The maximum shift of a host atom and defect formation energy shown here for 13 point defects in crystals that contain tin come from PET-OMat-S calculations run in UPET.

| crystal | crystal structure | defect | max. shift of a host atom (Å) | defect formation energy (eV) |
|---|---|---|---|---|
| LiSnCl3 | R3c | Li interstitial, cell of 31 atoms | 1.7 | -0.7 |
| SnPbSeS | R3m | Se interstitial, cell of 29 atoms | 1.2 | 1.6 |
| Si7GeSn4 | Pm | Sn vacancy (site 3 of 4), cell of 23 atoms | 0.7 | 2.5 |
| Li2SnN2 | P-3m1 | N interstitial, cell of 31 atoms | 0.5 | 2.5 |
| SiSn | Ama2 | H interstitial, cell of 49 atoms | 0.4 | 0.3 |
| Si5Sn3 | P-43m | Si vacancy (next to 4 Si), cell of 31 atoms | 0.4 | 3.2 |
| Si4SnC5 | R3m | Sn vacancy, cell of 39 atoms | 0.2 | 3.8 |
| Si3Ge4Sn | R3m | Si-on-Sn antisite, cell of 32 atoms | 0.2 | -0.3 |
| Ni3Sn | Cu3Au type | Sn-on-Ni antisite, cell of 32 atoms | 0.2 | 1.3 |
| Zr2NiPtSn2 | R3m | Ni-on-Sn antisite (10-fold site), cell of 24 atoms | 0.1 | 2.8 |
| Ag2AuSn | P4/mmm | Sn vacancy, cell of 31 atoms | 0.1 | 0.7 |
| TiFe2Sn | Heusler | Sn-on-Ti antisite, cell of 32 atoms | 0.0 | 2.3 |
| TiNiSn | half-Heusler | Ni interstitial, cell of 25 atoms | 0.0 | 0.2 |

Knowing the maximum shift of a host atom of a crystal here doesn't tell you much about its defect formation energy. The defect formation energy ranges from -0.7 eV for the Li interstitial in LiSnCl3 up to 3.8 eV for the Sn vacancy in Si4SnC5. The defect energies are for neutral defects, with atoms taken from or given to the pure elements.